**Density and mean nearest-neighbour distance in crystals of space group I4_1md, calculated values**

PET-OMAD-S calculations in UPET 0.3.1 supply the density and mean nearest-neighbour distance for the 11 crystals of space group I4_1md of this table. Unlike the other columns, the mean atomic mass follows directly from the formula.

```
crystal     density (g/cm³)  mean atomic mass (u)  mean nearest-neighbour distance (Å)
LaIrP                   9.9                 120.7                                 2.59
SrPdTe                  6.7                 107.2                                 2.88
CaPdTe                  6.2                  91.4                                 2.80
Ga2TeSe2                5.0                  85.0                                 2.45
NbAs                    8.1                  83.9                                 2.60
LaAlGe                  5.8                  79.5                                 2.73
LaNiSi                  6.3                  75.2                                 2.59
NbP                     6.6                  61.9                                 2.52
NbN                     8.3                  53.5                                 2.21
MgAl2Se2S2              3.5                  42.9                                 2.46
RuSiO4                  5.9                  32.2                                 1.81
```

The mean nearest-neighbour distance ranges from 1.81 Å for RuSiO4 to 2.88 Å for SrPdTe. Where the mean atomic mass is higher, the mean nearest-neighbour distance is usually larger as well. One exception is Ga2TeSe2. It has a higher mean atomic mass than LaNiSi, 85.0 u against 75.2 u, but a smaller mean nearest-neighbour distance, 2.45 Å against 2.59 Å. The mean nearest-neighbour distance increases steadily along NbN 2.21 Å, NbP 2.52 Å, NbAs 2.60 Å, where only one element changes down its group.